Below are the electron affinity, ionisation energy and minimum direct gap of 15 films with (11-20) faces, all computed with HSE06@PBE using GPAW. The geometries used here were relaxed with r2SCAN beforehand.

```
crystal            crystal structure              film  electron affinity (eV)  ionisation energy (eV)  minimum direct gap (eV)
GaAlAs2(11-20)                  P3m1            16.0 Å                    3.69                   5.467                     1.91
Cd2SeS(11-20)                   P3m1             8.4 Å                    4.06                   6.578                     2.52
Zn2BeS3(11-20)                  P3m1             3.7 Å                    2.63                   7.205                     4.57
BaMgC2O6(11-20)                 R-3m             7.5 Å                    2.09                   7.818                     5.74
CdZnS2(11-20)                    R3m             9.9 Å                    3.82                   6.692                     2.87
AlInSbP(11-20)                  P3m1             8.5 Å                    3.60                   5.452                     1.85
SiC(11-20)                  wurtzite   6.2 Å, H-capped                    1.46                   5.896                     4.43
GaP(11-20)                  wurtzite             7.7 Å                    3.51                   5.969                     2.65
MgCdS2(11-20)                   R-3m            15.2 Å                    3.95                   5.791                     1.84
LuYO3(11-20)                    P3m1             3.6 Å                    1.72                   5.984                     4.53
BaS(11-20)                 NiAs type            10.9 Å                    1.85                   4.638                     2.79
GeSnTeSe(11-20)                  R3m             8.4 Å                    3.85                   5.066                     1.35
RbYS2(11-20)                    R-3m             8.2 Å                    1.58                   5.189                     3.61
SiGe(11-20)                 wurtzite  11.9 Å, H-capped                    3.02                   4.788                     2.19
SnPb2Te2Se(11-20)              P-3m1             8.9 Å                    3.65                   4.814                     1.30
```

Of all entries, Cd2SeS(11-20) has the largest electron affinity (4.06 eV) and SiC(11-20) the smallest electron affinity (1.46 eV). A larger minimum direct gap tends to go with a smaller electron affinity. One exception is Cd2SeS(11-20) compared with SnPb2Te2Se(11-20): a larger minimum direct gap (2.52 eV against 1.30 eV), but a larger electron affinity (4.06 eV against 3.65 eV). CdZnS2(11-20) and SiGe(11-20) are another exception: CdZnS2(11-20) has the larger minimum direct gap (2.87 eV against 2.19 eV), but its electron affinity is larger (3.82 eV against 3.02 eV). Of the crystals, 3 contain cadmium. Their mean electron affinity is 3.94 eV, against 2.72 eV for the others.